This table gives calculated volume per atom and density for 11 crystals of space group P4/nmm. The calculations used PET-MAD-S 1.6 and were run in UPET 0.3.1. Mean atomic masses were taken from the formulas rather than calculated.

```
crystal	volume per atom (Å³)	density (g/cm³)	mean atomic mass (u)
RbLiSe	26.6	3.6	57.1
BaNiS2	21.6	5.0	65.0
SrClF	19.9	4.0	47.4
TiCd	18.9	7.1	80.1
YClO	17.1	4.6	46.8
AlAu	16.9	11.0	112.0
Be2Ge2Pb	16.7	7.4	74.1
AuPt	16.5	19.7	196.0
Cu2As	13.9	8.0	67.3
NiRu2	12.5	11.5	86.9
TaRuN	11.9	13.7	98.7
```

As a rule, a larger volume per atom comes with a lower density here, with some exceptions. The tendency does not hold for AuPt and NiRu2. With 16.5 Å³, AuPt has a larger volume per atom than NiRu2 (12.5 Å³), while its density, 19.7 g/cm³, is higher than that of NiRu2 (11.5 g/cm³). AuPt has more room per atom than NiRu2, yet it is denser. Its atoms are simply heavier on average: 196.0 u for AuPt, 86.9 u for NiRu2.